**Calculated density, lattice parameter b and bulk modulus of crystals of space group Pm that contain carbon**

Calculated values of density, lattice parameter b and bulk modulus are reported here for 7 crystals of space group Pm that contain carbon. All calculations used PET-OMAD-S as implemented in UPET.

| crystal | density (g/cm³) | b (Å) | bulk modulus (GPa) |
|---|---|---|---|
| Hf2Ta3V3C8 | 11.32 | 4.3888 | 265.68 |
| Si10GeSn4C | 3.97 | 3.9413 | 75.38 |
| Zr5Hf3C2N6 | 9.62 | 3.2257 | 236.70 |
| Hf3Si5Ge4C4 | 7.21 | 3.1580 | 119.93 |
| Ti4B3C | 4.90 | 2.9689 | 205.03 |
| TaNbW2C2N2 | 13.72 | 2.8445 | 337.02 |
| Ta2VCN2 | 11.72 | 2.8238 | 277.69 |

The density ranges from 3.97 g/cm³ for Si10GeSn4C to 13.72 g/cm³ for TaNbW2C2N2. Bulk modulus and density tend to move together here. Crystals with a higher bulk modulus mostly show a higher density. The tendency does not hold for Ti4B3C compared with Hf3Si5Ge4C4. With bulk modulus values of 205.03 GPa and 119.93 GPa, their densities are 4.90 g/cm³ and 7.21 g/cm³, so the density of Ti4B3C is lower. The mean density is 12.25 g/cm³ among the 3 crystals that contain tantalum and 6.42 g/cm³ among the rest.